Calculated change in volume per atom and distance to the site's neighbours of point defects in crystals that contain titanium

The table lists the change in volume per atom and distance to the site's neighbours of 17 point defects in crystals that contain titanium, calculated with SevenNet-l3i5 in SevenNet 0.13.0.

| crystal | crystal structure | defect | change in volume (%) | mean distance to neighbours (Å) |
|---|---|---|---|---|
| Zr3Ti2Pb5O15 | Cm | Al-doped, cell of 25 atoms | −0.59 | 1.801 |
| TiSiO4 | Cmmm | Ta-doped, cell of 24 atoms | 1.86 | 1.984 |
| BaTiO3 | Pmm2 | 8.33% C, +1.5% biaxial strain in the (100) plane | 0.78 | 1.999 |
| Ba2ZrTiO6 | Fm-3m | 16.7% N | 1.89 | 2.090 |
| TiNiO3 | R-3 | 12.5% Fe | 0.35 | 2.132 |
| CaTiGeO5 | C2/c | Bi-doped, cell of 32 atoms | 2.24 | 2.135 |
| HfTi2NbN4 | C2/m | 16.7% Zr | 0.16 | 2.243 |
| Zr2Ti3N5 | R-3m | 20% O | 2.04 | 2.257 |
| ZrTiN2 | P2/m | 12.5% Hf | −0.23 | 2.268 |
| TiSiC2 | P6_3mc | 25% Bi | 5.28 | 2.313 |
| TiTa3C4 | Pm-3m | P-doped, cell of 32 atoms | 3.44 | 2.403 |
| Ti5Se4 | I4/m | Br-doped, cell of 27 atoms | −0.46 | 2.601 |
| TiSi | Pnma | Sn-doped, cell of 32 atoms | 2.28 | 2.697 |
| Ti | hcp | Mo-doped, cell of 36 atoms | −0.19 | 2.856 |
| TiTaSi4 | F222 | Ge-doped, cell of 36 atoms | 0.38 | 2.877 |
| Ti2Rh | I4/mmm | V-doped, cell of 27 atoms | −0.72 | 2.887 |
| TiAu4 | I4/m | 16.7% V | −0.09 | 2.900 |

In the table, TiSiC2 with 25% Bi has the largest change in volume per atom, at 5.28 %, and V-doped Ti2Rh has the smallest change in volume per atom, at −0.72 %. The change in volume per atom does not follow the distance to the site's neighbours in any evident way in this table. For the 4 crystals that contain silicon, the change in volume per atom averages 2.45 %, compared with 0.66 % for all others.